Table of density, mean nearest-neighbour distance and minimum direct gap for crystals that contain sulfur

The density, mean nearest-neighbour distance and minimum direct gap of 7 crystals that contain sulfur were calculated with PBE, using VASP 6.6.1, and are given in the table.

| crystal | structure | density (g/cm³) | mean nearest-neighbour distance (Å) | minimum direct gap (eV) |
|---|---|---|---|---|
| Na2H2SO | Pm | 1.8 | 1.5466 | 3.00 |
| Mg2TeS | Cm | 3.1 | 2.5631 | 1.93 |
| KSbS2 | C2/c | 3.0 | 2.6620 | 1.72 |
| Zn3Pb5SeS7 | P3m1 | 5.5 | 2.5917 | 1.22 |
| ScTi2TlS6 | Pmm2 | 4.0 | 2.4260 | 0.73 |
| Zn5Te4S | R3m | 5.2 | 2.5774 | 0.49 |
| Zn6Te2Se3S | P3m1 | 5.1 | 2.4840 | 0.34 |

Minimum direct gap is largest for Na2H2SO (3.00 eV) and smallest for Zn6Te2Se3S (0.34 eV). Minimum direct gap tends to be smaller where density is higher.

Zn3Pb5SeS7 and Zn6Te2Se3S go against this: Zn3Pb5SeS7 has the higher density (5.5 g/cm³ against 5.1 g/cm³) but the larger minimum direct gap (1.22 eV against 0.34 eV). Minimum direct gap averages 0.68 eV over the 3 crystals that contain zinc and 1.84 eV over the remaining ones.